The table below lists the distance to the site's neighbours, density of states near the Fermi level and substitution energy of 12 antimony-doped crystals, all calculated with r2SCAN in the unnamed code.

| crystal | crystal structure | defect | mean distance to neighbours (Å) | DOS within 0.4 eV of the Fermi level (states/eV per atom) | substitution energy (eV) |
|---|---|---|---|---|---|
| Hf5Ge3 | P6_3/mcm | Sb-doped, cell of 32 atoms | 2.980 | 0.5 | 0.7 |
| SiGe4Sn5 | R3m | Sb-doped, cell of 30 atoms | 2.828 | 0.1 | 0.3 |
| La5Pb3 | P6_3/mcm | Sb-doped, cell of 32 atoms | 3.603 | 0.9 | -1.1 |
| Sn4As3 | R-3m | Sb-doped, cell of 28 atoms | 3.016 | 0.3 | 0.3 |
| Co | fcc | Sb-doped, cell of 27 atoms | 2.589 | 0.8 | 1.3 |
| HfN | rock salt | Sb-doped, cell of 54 atoms | 2.322 | 0.3 | 7.7 |
| NaLiSn4As4 | P2/m | Sb-doped, cell of 30 atoms | 2.671 | 0.2 | -0.1 |
| CuPdSi2Ge2 | R3m | Sb-doped, cell of 24 atoms | 2.863 | 0.3 | 0.3 |
| FeSi | CsCl type | Sb-doped, cell of 32 atoms | 2.449 | 0.7 | 4.2 |
| Ni2Ge | P6_3/mmc | Sb-doped, cell of 36 atoms | 2.578 | 0.6 | 0.8 |
| Hf5Si3 | P6_3/mcm | Sb-doped, cell of 32 atoms | 2.964 | 0.5 | 0.9 |
| PtSe | P4_2/mmc | Sb-doped, cell of 32 atoms | 2.533 | 0.4 | 1.2 |

On the whole, the substitution energy falls as the distance to the site's neighbours rises: where the distance to the site's neighbours is larger, the substitution energy is usually lower. You can see an exception in Sb-doped Hf5Ge3 and Sb-doped NaLiSn4As4: Sb-doped Hf5Ge3 has the larger distance to the site's neighbours of the two, 2.980 Å compared with 2.671 Å, and still its substitution energy (0.7 eV) is higher than that of Sb-doped NaLiSn4As4 (-0.1 eV). A further exception is Sb-doped Hf5Si3. Its distance to the site's neighbours of 2.964 Å is larger than that of Sb-doped SiGe4Sn5, which has 2.828 Å, but its substitution energy is higher, at 0.9 eV compared with 0.3 eV. Of all the crystals here, Sb-doped HfN has the highest substitution energy (7.7 eV), while Sb-doped La5Pb3 has the lowest (-1.1 eV).

Each defect is neutral, and its energy is given relative to atoms exchanged with the pure elements.